Calculated minimum optical phonon frequency, density of states near the Fermi level and volume per atom of crystals that contain chromium

This memo reports the minimum optical phonon frequency, density of states near the Fermi level and volume per atom of 6 crystals that contain chromium. All values were calculated with LDA using CP2K.

<table>
<tr><th>crystal</th><th>structure</th><th>min. optical phonon at Γ (cm⁻¹)</th><th>DOS within 0.2 eV of the Fermi level (states/eV per atom)</th><th>volume per atom (Å³)</th></tr>
<tr><td>K4CrCuS4</td><td>I222</td><td>82</td><td>0.48</td><td>23.7</td></tr>
<tr><td>Cr2SbIBr2</td><td>Pmm2</td><td>59</td><td>0.51</td><td>25.1</td></tr>
<tr><td>Cr2BiIBr2</td><td>Pmm2</td><td>47</td><td>0.47</td><td>25.8</td></tr>
<tr><td>Cr3InN</td><td>Pm-3m</td><td>101</td><td>1.07</td><td>11.3</td></tr>
<tr><td>Cr2AsIBr2</td><td>Pmm2</td><td>35</td><td>0.32</td><td>23.7</td></tr>
<tr><td>ZrCr2</td><td>cubic Laves</td><td>189</td><td>0.67</td><td>14.1</td></tr>
</table>

Of the crystals in the table, ZrCr2 has the highest minimum optical phonon frequency, at 189 cm⁻¹, and Cr2AsIBr2 has the lowest, at 35 cm⁻¹. The data indicate that density of states near the Fermi level and minimum optical phonon frequency tend to increase together. A higher density of states near the Fermi level is mostly accompanied by a higher minimum optical phonon frequency.

One exception is Cr2SbIBr2, compared with K4CrCuS4. Although the density of states near the Fermi level of Cr2SbIBr2 is higher (0.51 states/eV per atom against 0.48 states/eV per atom), its minimum optical phonon frequency (59 cm⁻¹) is lower than that of K4CrCuS4 (82 cm⁻¹). Substituting one element by its heavier group neighbours does not change the minimum optical phonon frequency monotonically (Cr2AsIBr2 35 cm⁻¹, Cr2SbIBr2 59 cm⁻¹, Cr2BiIBr2 47 cm⁻¹). For the 3 crystals in the table that contain bromine, the mean minimum optical phonon frequency amounts to 47 cm⁻¹. The remaining crystals average 124 cm⁻¹. As is usual for LDA, the volumes are slightly smaller than measured. The densities are correspondingly slightly too high.